**Calculated transverse speed of sound and Young's modulus of crystals of space group I4/mcm**

The table below lists the transverse speed of sound and Young's modulus of 8 crystals of space group I4/mcm, calculated with PBEsol in the unnamed code. The mean atomic mass in the table is not a calculated result but follows directly from the chemical formula.

```
crystal  transverse speed of sound (km/s)  Young's modulus (GPa)  mean atomic mass (u)
SrB2C2                              5.034                 233.91                  26.7
Mn2P                                3.710                 271.50                  46.9
CoMo2                               3.421                 314.21                  83.6
V2Co                                3.127                 193.51                  53.6
In2Co                               2.314                 108.54                  96.2
In2Rh                               2.118                 110.19                 110.8
In2Ir                               1.959                 120.94                 140.6
La2Zn                               1.724                  54.08                 114.4
```

The mean atomic mass and the transverse speed of sound broadly move in opposite directions: crystals with a higher mean atomic mass mostly show a lower transverse speed of sound. For CoMo2 and V2Co the pattern is reversed: CoMo2 has the higher mean atomic mass (83.6 u vs 53.6 u) but the higher transverse speed of sound (3.421 km/s vs 3.127 km/s).